The data cover 9 crystals that contain arsenic. For each one the table gives the density, mean nearest-neighbour distance, formation energy and product of resistivity and mean free path. We calculated them with PBEsol, using VASP.

\begin{tabular}{lrrrr}
\hline
crystal & density (g/cm³) & mean nearest-neighbour distance (Å) & formation energy (eV/atom) & resistivity × mean free path (×10⁻¹⁶ Ω m²) \\
\hline
AlWAsC (P3m1) & 7.793 & 2.13 & 0.36 & 8.31 \\
GaSbAsN (Pmm2) & 6.092 & 2.21 & 0.19 & 24.96 \\
Ga3AsN2 (P3m1) & 5.908 & 2.05 & -0.22 & 39.87 \\
CoAs (NiAs type) & 8.406 & 2.38 & -0.34 & 8.16 \\
AlGaAsN (Pmm2) & 4.806 & 2.09 & -0.38 & 32.86 \\
SrCu2As2 (I4/mmm) & 6.546 & 2.61 & -0.53 & 16.60 \\
BaPd2As2 (P4/mmm) & 7.902 & 2.72 & -0.78 & 21.13 \\
SrPdAs (P6\_3/mmc) & 6.430 & 2.74 & -0.96 & 15.03 \\
YAs (rock salt) & 5.721 & 2.88 & -1.59 & 55.46 \\
\hline
\end{tabular}

YAs has the largest product of resistivity and mean free path in the table, 55.46 ×10⁻¹⁶ Ω m². CoAs has the smallest product of resistivity and mean free path, 8.16 ×10⁻¹⁶ Ω m². In most cases, the product of resistivity and mean free path is smaller where the density is higher. This is a tendency, not a rule. The trend does not hold for BaPd2As2 and SrPdAs. Density: 7.902 g/cm³ for BaPd2As2, 6.430 g/cm³ for SrPdAs. Product of resistivity and mean free path: 21.13 ×10⁻¹⁶ Ω m² for BaPd2As2, 15.03 ×10⁻¹⁶ Ω m² for SrPdAs. So BaPd2As2 has the higher density, but its product of resistivity and mean free path is larger.

Whether a crystal can be made is not shown by these calculations. Some entries are known only in theory.